# Table of transverse speed of sound and Young's modulus: crystals of four elements

For 19 crystals of four elements, MACE 0.3.16 calculations at the MACE-MPA-0 level give the transverse speed of sound and Young's modulus shown below. Unlike the other columns, mean atomic mass is taken from the formula rather than calculated.

| crystal | structure | transverse speed of sound (km/s) | Young's modulus (GPa) | mean atomic mass (u) |
|---|---|---|---|---|
| ScNbSi2O8 | I-4m2 | 4.6 | 226.7 | 26.84 |
| Al3BAs2P2 | Pmm2 | 3.5 | 104.3 | 37.94 |
| CuSiAsS | R3m | 2.7 | 77.9 | 49.65 |
| La4Zr3HfO14 | R-3m | 3.6 | 213.1 | 55.99 |
| ZrHf2SnO8 | Immm | 3.5 | 238.9 | 57.91 |
| GaInAg2O4 | C2/m | 2.4 | 109.6 | 58.03 |
| SrCaHf2O6 | Fm-3m | 3.7 | 238.1 | 58.07 |
| TiNbWN3 | Pm | 3.8 | 386.0 | 61.11 |
| AlB2Sb2As | P3m1 | 2.8 | 106.2 | 61.17 |
| La3Sn2N3O4 | Immm | 3.0 | 163.5 | 63.35 |
| Zr2TaNbN4 | P-6m2 | 4.1 | 395.1 | 64.04 |
| Zn2Cd2HgS5 | R3m | 1.9 | 50.5 | 71.65 |
| Mn2FeNi4Pt | P4mm | 2.9 | 216.9 | 74.45 |
| ZrTa2Si4Ge2 | C2 | 3.7 | 289.9 | 78.97 |
| ZrHfTaN3 | P-3m1 | 2.9 | 274.9 | 82.11 |
| CoPd2PtGe4 | Pm | 2.2 | 133.1 | 94.67 |
| Cd4Te2SeS | Pmm2 | 1.6 | 36.2 | 101.98 |
| HfTiWC | R3m | 2.1 | 139.9 | 105.55 |
| TaReTe2S2 | Imm2 | 1.7 | 64.8 | 114.41 |

The Young's modulus is mostly higher where the transverse speed of sound is higher. Compare La4Zr3HfO14 with ZrHfTaN3. With 3.6 km/s, La4Zr3HfO14 has the higher transverse speed of sound (against 2.9 km/s), yet its Young's modulus of 213.1 GPa is lower than the 274.9 GPa of ZrHfTaN3. A further exception is Al3BAs2P2 against HfTiWC: its transverse speed of sound is higher (3.5 km/s against 2.1 km/s), but its Young's modulus is lower (104.3 GPa against 139.9 GPa). The transverse speed of sound is highest for ScNbSi2O8, at 4.6 km/s, and lowest for Cd4Te2SeS, at 1.6 km/s. Mean transverse speed of sound: 4.2 km/s for the 3 crystals that contain niobium, 2.8 km/s for the rest.